The electron affinity, band gap and ionisation energy in this table came from revPBE calculations run in GPAW 26.7.0, one for each of the 7 films with (010) faces that contain phosphorus. Before any of this, the crystal structures had been relaxed with PBEsol.

```json
[
  {"crystal": "GaIn2AsP2(010)", "crystal structure": "Imm2", "film": "8.2 Å", "electron affinity (eV)": 3.837, "band gap (eV)": 1.090, "ionisation energy (eV)": 4.928},
  {"crystal": "Ga5As3P2(010)", "crystal structure": "Cm", "film": "5.9 Å", "electron affinity (eV)": 4.683, "band gap (eV)": 0.312, "ionisation energy (eV)": 4.995},
  {"crystal": "Al3SbAsP(010)", "crystal structure": "Cm", "film": "6.1 Å", "electron affinity (eV)": 4.878, "band gap (eV)": 0.187, "ionisation energy (eV)": 5.065},
  {"crystal": "AlGa3As2P2(010)", "crystal structure": "Cm", "film": "5.9 Å", "electron affinity (eV)": 4.851, "band gap (eV)": 0.346, "ionisation energy (eV)": 5.198},
  {"crystal": "Ga2InP3(010)", "crystal structure": "Imm2", "film": "17.7 Å", "electron affinity (eV)": 4.277, "band gap (eV)": 0.939, "ionisation energy (eV)": 5.215},
  {"crystal": "Al3As2P(010)", "crystal structure": "Cc", "film": "6.0 Å", "electron affinity (eV)": 5.032, "band gap (eV)": 0.240, "ionisation energy (eV)": 5.272},
  {"crystal": "Al3Ga2AsP4(010)", "crystal structure": "Cm", "film": "7.8 Å", "electron affinity (eV)": 4.053, "band gap (eV)": 1.316, "ionisation energy (eV)": 5.369}
]
```

Looking down the band gap column, Al3Ga2AsP4(010) came out on top with 1.316 eV, while Al3SbAsP(010) was at the other end with 0.187 eV. There was a rough trend the other way round: a larger band gap tended to come with a smaller electron affinity. An exception we marked was AlGa3As2P2(010). Its band gap of 0.346 eV was larger than the 0.312 eV of Ga5As3P2(010), but its electron affinity of 4.851 eV came out larger than the 4.683 eV of Ga5As3P2(010).